## A computational survey of band gap and electron affinity in films that contain selenium

We report the band gap and electron affinity of 11 films that contain selenium. All values were obtained from PBE calculations performed with Quantum ESPRESSO.

```
crystal	crystal structure	film	band gap (eV)	electron affinity (eV)
HgSe(110)	zinc blende	11.1 Å	0.3	5.01
Bi2Se3(001)	Pnma	5.7 Å	0.8	4.44
Cd3Te2Se(10-10)	–	12 Å, Se at the surface	1.1	4.44
Cd6Te5Se(10-10)	P31m	13.9 Å	1.2	4.18
Sn4PbSe5(100)	I4/mmm	4.3 Å	1.2	3.52
SnPb2SeS2(010)	Cm	4.3 Å	1.4	3.20
ZnSe(10-10)	–	10 Å, Se at the surface	1.6	4.06
Zn3Se2S(10-10)	P6_3mc	10.3 Å	1.7	3.96
BiSeI(010)	Pnma	4.2 Å	2.0	3.96
Ca3Se2S(11-20)	P-6m2	8.2 Å	2.3	2.53
Zn4BeSe5(100)	I-4m2	4.0 Å	2.5	3.26
```

The electron affinity ranges from 2.53 eV for Ca3Se2S(11-20) to 5.01 eV for HgSe(110). With some exceptions, the crystals with a larger electron affinity show a smaller band gap.

A counterexample is given by BiSeI(010) and SnPb2SeS2(010). With an electron affinity of 3.96 eV, BiSeI(010) exceeds SnPb2SeS2(010) (3.20 eV) in this respect, but its band gap, 2.0 eV, is larger than the 1.4 eV found for SnPb2SeS2(010). Similarly, ZnSe(10-10) and Sn4PbSe5(100) depart from the trend: although the electron affinity of ZnSe(10-10) is larger (4.06 eV compared with 3.52 eV), its band gap is larger (1.6 eV versus 1.2 eV). SnPb2SeS2(010) and Zn4BeSe5(100) are almost identical in electron affinity, with 3.20 eV and 3.26 eV, but differ markedly in band gap: 1.4 eV against 2.5 eV. For the 3 entries that contain sulfur, the mean electron affinity amounts to 3.23 eV, as against 4.11 eV for the rest.